### Maximum shift of a host atom, defect formation energy and maximum gap near the Fermi level of selected point defects in crystals that contain bromine

For 9 point defects in crystals that contain bromine, the maximum shift of a host atom, defect formation energy and maximum gap near the Fermi level given below were computed with VASP at the rev-vdW-DF2 level.

| crystal | crystal structure | defect | max. shift of a host atom (Å) | defect formation energy (eV) | max. gap near the Fermi level (eV) |
|---|---|---|---|---|---|
| BeBr2 | Ibam | Xe interstitial, cell of 31 atoms | 1.7 | 2.187 | 4.6 |
| FeBr3 | R-3 | Br interstitial, cell of 33 atoms | 1.3 | 0.917 | 0.2 |
| SnBr2 | Pnma | Sn vacancy, cell of 23 atoms | 1.0 | -0.253 | 1.1 |
| H6C6Br3N | P2_1/m | C vacancy (site 6 of 6), cell of 31 atoms | 0.9 | 3.842 | 2.3 |
| Ge3I4Br2 | P-3m1 | I vacancy (site 2 of 2), cell of 35 atoms | 0.3 | 2.580 | 1.0 |
| BiBrO | P4/nmm | Bi vacancy, cell of 23 atoms | 0.2 | 6.765 | 2.3 |
| CdPbBr4 | P2/m | Cd-on-Pb antisite, cell of 24 atoms | 0.2 | 0.152 | 2.5 |
| CrBrO | Pmmn | Br vacancy, cell of 23 atoms | 0.1 | 2.471 | 0.4 |
| PbBr2 | P6_3mc | Br-on-Pb antisite, cell of 24 atoms | 0.1 | 0.672 | 1.8 |

For the crystals listed, the maximum shift of a host atom shows no evident dependence on the defect formation energy. The highest defect formation energy in the table, 6.765 eV, belongs to the Bi vacancy in BiBrO, and the lowest, -0.253 eV, to the Sn vacancy in SnBr2.